This table covers 11 crystals that contain gallium. Its columns give the density of states near the Fermi level and volume per atom. The numbers come from WC calculations run in Quantum ESPRESSO. The average atomic mass is given for reference. It follows from the formula of each crystal.

| crystal | structure | mean atomic mass (u) | DOS within 0.2 eV of the Fermi level (states/eV per atom) | volume per atom (Å³) |
|---|---|---|---|---|
| LaGa2 | P6/mmm | 93 | 0.56 | 23.2 |
| GaP | rock salt | 50 | 0.53 | 16.6 |
| GaSb | rock salt | 96 | 0.55 | 23.2 |
| AlGaO3 | cubic perovskite | 29 | 0.44 | 9.7 |
| GaAlSb2 | P4/mmm | 85 | 0.55 | 23.2 |
| CaGa6 | Pm-3m | 65 | 0.23 | 29.4 |
| Sc3GaO | Pm-3m | 44 | 0.58 | 15.9 |
| GaIn2 | fluorite | 100 | 0.52 | 25.2 |
| Ga3SbN4 | P-43m | 48 | 0.26 | 13.1 |
| GaAs | rock salt | 72 | 0.54 | 18.8 |
| ScGa3 | Cu3Au type | 64 | 0.41 | 16.7 |

Let us start with the volume per atom. CaGa6 has the largest volume per atom in the table, at 29.4 Å³. AlGaO3 has the smallest, at 9.7 Å³. The mean atomic mass and the volume per atom tend to move together. Where the mean atomic mass is higher, the volume per atom is usually larger too. A few crystals may not follow this. Here is one exception. The mean atomic mass of LaGa2 is 93 u, and that of CaGa6 is 65 u. So LaGa2 has the higher mean atomic mass. But the volume per atom of LaGa2 is smaller: 23.2 Å³, compared with 29.4 Å³ for CaGa6. Here one element moves down its group: GaP 16.6 Å³, GaAs 18.8 Å³, GaSb 23.2 Å³. The volume per atom becomes larger with every step.